**Results for germanium-doped crystals that contain tin: gap between filled and empty levels, substitution energy and change in volume per atom**

For each of 12 germanium-doped crystals that contain tin, the gap between filled and empty levels, substitution energy and change in volume per atom were calculated with PBEsol using VASP and are given in the table below.

\begin{tabular}{lrrrrr}
\hline
crystal & crystal structure & defect & gap between filled and empty levels (eV) & substitution energy (eV) & change in volume (\%) \\
\hline
Hf2SiSnO8 & I-4m2 & Ge-doped, cell of 48 atoms & 3.5 & -1.862 & -1.6 \\
Cu2HgSnS4 & I-42m & Ge-doped, cell of 32 atoms & 0.0 & 0.066 & -1.7 \\
K2Sn2O3 & I2\_13 & Ge-doped, cell of 28 atoms & 1.0 & -0.077 & -1.2 \\
SnSiO4 & P-42\_1m & Ge-doped, cell of 24 atoms & 2.2 & -0.190 & -3.1 \\
Mg2SiSnN4 & I-4 & Ge-doped, cell of 32 atoms & 2.3 & -0.933 & -2.2 \\
Si3SnC4 & P3m1 & Ge-doped, cell of 32 atoms & 1.0 & 1.143 & 0.8 \\
SiSn & zinc blende & Ge-doped, cell of 32 atoms & 0.3 & -0.087 & -1.5 \\
Si4SnC5 & Cm & Ge-doped, cell of 30 atoms & 1.0 & 1.263 & 0.9 \\
Zn2SiSnO6 & P2\_1/c & Ge-doped, cell of 40 atoms & 2.0 & 2.928 & 1.4 \\
Si3SnO8 & C2 & Ge-doped, cell of 24 atoms & 3.4 & 3.685 & -1.3 \\
Si5SnC6 & Cm & Ge-doped, cell of 36 atoms & 1.9 & 1.079 & 0.7 \\
Si3Sn & R3m & Ge-doped, cell of 28 atoms & 0.1 & -0.129 & 0.4 \\
\hline
\end{tabular}

Ge-doped Si3SnO8 has the highest substitution energy in the table, 3.685 eV, and Ge-doped Hf2SiSnO8 the lowest, -1.862 eV. Crystals with a higher substitution energy mostly have a larger change in volume per atom as well. The tendency does not hold for Ge-doped Cu2HgSnS4 and Ge-doped Si3Sn. Although Ge-doped Cu2HgSnS4 has the higher substitution energy, 0.066 eV against -0.129 eV, its change in volume per atom of -1.7 % is smaller than the 0.4 % of Ge-doped Si3Sn. Conventions: neutral defects, atoms exchanged with the pure elements.